We calculated the band gap and electron affinity of 10 films with (001) faces that contain oxygen. The method was PBEsol, and the program was Quantum ESPRESSO. The results fill the table below.

```
crystal          crystal structure    film  band gap (eV)  electron affinity (eV)
Ba2ZnO3(001)                  C2/c   6.2 Å          2.196                    1.89
HfO2(001)                 P4_2/mnm   6.4 Å          4.264                    2.22
LiAlO2(001)               P4_12_12   9.4 Å          3.824                    2.52
HfTiO4(001)                   P2/c   5.0 Å          2.887                    3.17
ZnO(001)                 rock salt   6.4 Å          0.768                    4.38
ZnSiO3(001)                   C2/m  16.6 Å          2.780                    4.88
Bi2O3(001)                    Pccn   5.6 Å          1.548                    4.96
Al2Ga2GeO8(001)               C2/m  22.9 Å          1.505                    5.25
ZnWO4(001)                    P2/c   7.4 Å          2.073                    5.53
SnO2(001)                     Pbcn   7.9 Å          0.719                    6.57
```

There is a clear trend. A larger band gap tends to come with a smaller electron affinity. A few crystals may break it. The tendency does not hold for ZnWO4(001) and ZnO(001). With 2.073 eV against 0.768 eV, ZnWO4(001) has the larger band gap, but with 5.53 eV against 4.38 eV, its electron affinity is larger.